Calculated volume per atom and density of crystals that contain iridium

For 14 crystals that contain iridium I calculated the volume per atom and density with PBE, using the unnamed code, and the following table sets out the results. Unlike the other values, the mean atomic mass follows from the chemical formula and not from the calculations.

| crystal | volume per atom (Å³) | density (g/cm³) | mean atomic mass (u) |
|---|---|---|---|
| Ba2Ir (cubic Laves) | 31.6 | 8.2 | 156 |
| IrSn3 (P6_3/mmc) | 26.4 | 8.6 | 137 |
| CaIr2S4 (spinel) | 20.7 | 6.3 | 79 |
| Ir2Pb (cubic Laves) | 18.8 | 17.4 | 197 |
| KIr3 (Cu3Au type) | 16.8 | 15.2 | 154 |
| NaIrRe4 (F-43m) | 16.4 | 16.2 | 160 |
| Ir2As (P6_3/mmc) | 15.1 | 16.8 | 153 |
| GaIr5 (P4/mmm) | 14.5 | 19.7 | 172 |
| RhIr2 (P-6m2) | 14.4 | 18.7 | 162 |
| Ir2Ru (P-6m2) | 14.3 | 18.8 | 162 |
| IrRu4 (P6_3/mmc) | 13.9 | 14.2 | 119 |
| BeIr2 (fluorite) | 13.3 | 16.4 | 131 |
| Co2IrN3 (P6_3/mmc) | 9.1 | 10.7 | 59 |
| IrB3 (I4/mmm) | 8.4 | 11.1 | 56 |

Of the crystals in the table, GaIr5 has the highest density (19.7 g/cm³) and CaIr2S4 the lowest (6.3 g/cm³). On the whole, crystals with a higher mean atomic mass also have a higher density, though the rule is not strict. Not every pair fits. For Ba2Ir and IrRu4 the mean atomic mass is 156 u and 119 u, the density 8.2 g/cm³ and 14.2 g/cm³, so Ba2Ir has the lower density in spite of its higher mean atomic mass. I find Ba2Ir less dense than IrRu4 even though its atoms are heavier. This follows entirely from the volume per atom, which is 31.6 Å³ for Ba2Ir and 13.9 Å³ for IrRu4. For Ba2Ir and KIr3 the mean atomic mass is nearly the same, 156 u and 154 u, whereas the density is clearly different, 8.2 g/cm³ and 15.2 g/cm³.